Below are maximum shift of a host atom and gap between filled and empty levels of 14 oxygen interstitials. All values were calculated with PBEsol in VASP.

<table>
<tr><th>crystal</th><th>crystal structure</th><th>defect</th><th>max. shift of a host atom (Å)</th><th>gap between filled and empty levels (eV)</th></tr>
<tr><td>SiO2</td><td>Pnnm</td><td>O interstitial, +0.8% biaxial strain in the (100) plane, cell of 25 atoms</td><td>0.8</td><td>5.12</td></tr>
<tr><td>Al2O3</td><td>C2/m</td><td>O interstitial, cell of 31 atoms</td><td>0.3</td><td>3.54</td></tr>
<tr><td>Si3N4</td><td>I-43d</td><td>O interstitial, cell of 29 atoms</td><td>0.5</td><td>3.24</td></tr>
<tr><td>K4ICl3</td><td>Pm-3m</td><td>O interstitial, cell of 33 atoms</td><td>0.7</td><td>2.58</td></tr>
<tr><td>In2SiGeO7</td><td>Cm</td><td>O interstitial, cell of 34 atoms</td><td>0.6</td><td>2.04</td></tr>
<tr><td>Ca6PtO8</td><td>Fm-3m</td><td>O interstitial, cell of 31 atoms</td><td>0.4</td><td>1.66</td></tr>
<tr><td>GeO2</td><td>P4_2/mnm</td><td>O interstitial, cell of 25 atoms</td><td>0.8</td><td>1.65</td></tr>
<tr><td>Mg3P2</td><td>P-3m1</td><td>O interstitial, cell of 31 atoms</td><td>0.6</td><td>1.21</td></tr>
<tr><td>B3P2N</td><td>Imm2</td><td>O interstitial, cell of 31 atoms</td><td>0.6</td><td>0.55</td></tr>
<tr><td>GaInN2</td><td>P3m1</td><td>O interstitial, cell of 37 atoms</td><td>0.6</td><td>0.39</td></tr>
<tr><td>InFe4AgO8</td><td>I-4m2</td><td>O interstitial, cell of 29 atoms</td><td>1.3</td><td>0.00</td></tr>
<tr><td>MgTe</td><td>Imm2</td><td>O interstitial, +0.5% biaxial strain in the (110) plane, cell of 33 atoms</td><td>0.8</td><td>0.00</td></tr>
<tr><td>Al2Fe</td><td>I4/mmm</td><td>O interstitial, cell of 28 atoms</td><td>0.3</td><td>0.00</td></tr>
<tr><td>Si</td><td>Ia-3</td><td>O interstitial, cell of 33 atoms</td><td>0.4</td><td>0.00</td></tr>
</table>

Crystals that contain silicon (4 of them) average 2.60 eV in gap between filled and empty levels. The others average 1.16 eV. In this set, maximum shift of a host atom does not follow gap between filled and empty levels in any clear way.